The elastic constant C11 and elastic constant C12 of crystals that contain fluorine from calculation

The 10 crystals that contain fluorine in the table were treated with PBE in the unnamed plane-wave code, and their elastic constant C11 and elastic constant C12 are given as calculated.

| crystal | C11 (GPa) | C12 (GPa) |
|---|---|---|
| KAlF4 (I-4m2) | 30.9 | 22 |
| PdPtF6 (R-3) | 32.0 | 14 |
| RbTlSnF6 (P3m1) | 35.9 | 18 |
| CsF (rock salt) | 37.4 | 12 |
| Cs2NaMoF6 (Fm-3m) | 51.6 | 25 |
| Ag3Br2F (P-3m1) | 59.5 | 48 |
| Li2F (CdI2 type) | 73.7 | 22 |
| Li2MnF6 (P4_2/mnm) | 80.9 | 39 |
| CdF2 (fluorite) | 163.8 | 58 |
| ZrNiF6 (Fm-3m) | 191.9 | 28 |

Ordered by elastic constant C12, the crystals fall roughly into the same order of elastic constant C11. Compared with CsF, KAlF4 has a higher elastic constant C12 (22 GPa against 12 GPa) but a lower elastic constant C11 (30.9 GPa against 37.4 GPa), contrary to the trend. No crystal in the table exceeds CdF2 in elastic constant C12, at 58 GPa, and none falls below CsF, at 12 GPa.